For this part of the work we calculated the work function and density of states near the Fermi level of 18 films with (11-20) faces, using PBEsol as implemented in VASP, and the results are collected in the table below.

```
crystal           crystal structure                    film  work function (eV)  DOS within 0.2 eV of the Fermi level (states/eV per atom)
CaIn2(11-20)               P6_3/mmc                   4.9 Å                 3.7                                                      0.802
TaCo2Cu(11-20)                 P3m1                   8.0 Å                 4.5                                                      1.175
CoCuSn2(11-20)                P-3m1                   8.0 Å                 4.5                                                      0.780
WMoB4(11-20)                    R3m                   4.5 Å                 5.0                                                      0.255
V2SiC(11-20)                   R-3m                   5.7 Å                 3.9                                                      0.837
TaNbCN(11-20)                   R3m                   9.4 Å                 4.0                                                      0.453
TiP(11-20)                 P6_3/mmc                   3.5 Å                 5.0                                                      0.585
TaP(11-20)                  WC type                  11.5 Å                 4.2                                                      0.434
MoN(11-20)                 P6_3/mmc                   5.7 Å                 4.2                                                      0.570
Si13Sn2C5(11-20)                  –  8 Å, Sn at the surface                 4.1                                                      0.270
Nb2Al(11-20)               P6_3/mmc                   9.3 Å                 4.6                                                      1.010
CoNi(11-20)                 WC type                   7.4 Å                 4.5                                                      1.394
MgPb2(11-20)                  P-6m2                   6.9 Å                 3.6                                                      0.418
CoNiSi4(11-20)                    –  9 Å, Co at the surface                 5.0                                                      0.392
InPdSn2(11-20)                P-3m1                   8.9 Å                 4.4                                                      0.516
WMo6(11-20)                     R-3                  11.7 Å                 4.3                                                      0.725
Ag(11-20)                       hcp                   7.2 Å                 4.4                                                      0.286
NbSiC2(11-20)                   R3m                   8.0 Å                 4.0                                                      0.288
```

No consistent trend links the work function to the density of states near the Fermi level across these crystals. On average, the work function is 4.0 eV among the 4 crystals that contain carbon, compared with 4.4 eV among the rest of the table.